Results for crystals of four elements: effective hole mass, effective electron mass and volume per atom

The table covers 9 crystals of four elements. Its columns give the effective hole mass, effective electron mass and volume per atom. Every value comes from a calculation with PBEsol in the unnamed code.

```
crystal	structure	hole mass (mₑ)	electron mass (mₑ)	volume per atom (Å³)
Sc2CuAgS4	I-42m	1.2	1.3	21.59
Ca2Mg4Te3S3	C2/m	0.4	0.4	23.57
Hf2SiGeO8	Imm2	1.8	0.4	10.59
BaLi2GeSe4	I-42m	0.7	0.4	24.91
Y2Al2InN5	R3m	0.6	0.4	11.58
Mg2Cd2Se3S	Cm	0.4	0.1	26.23
AlGaAsP	Pm	0.2	0.1	21.48
Mg2Ge2Sb3P	C2	0.1	0.1	28.45
Cd2Si2Sb3P	C2	0.1	0.1	27.25
```

For Mg2Ge2Sb3P, the volume per atom is 28.45 Å³. No other crystal here reaches that. At the other end stands Hf2SiGeO8, with 10.59 Å³. The volume per atom tends to fall as the effective hole mass rises. It is mostly smaller where the effective hole mass is larger. Check BaLi2GeSe4 and AlGaAsP for yourself. BaLi2GeSe4 has the larger effective hole mass (0.7 mₑ, against 0.2 mₑ for AlGaAsP), yet its volume per atom (24.91 Å³) is larger than that of AlGaAsP (21.48 Å³). Sc2CuAgS4 and Y2Al2InN5 form another exception. Sc2CuAgS4 has the larger effective hole mass, 1.2 mₑ against 0.6 mₑ. Its volume per atom is nonetheless larger, 21.59 Å³ against 11.58 Å³.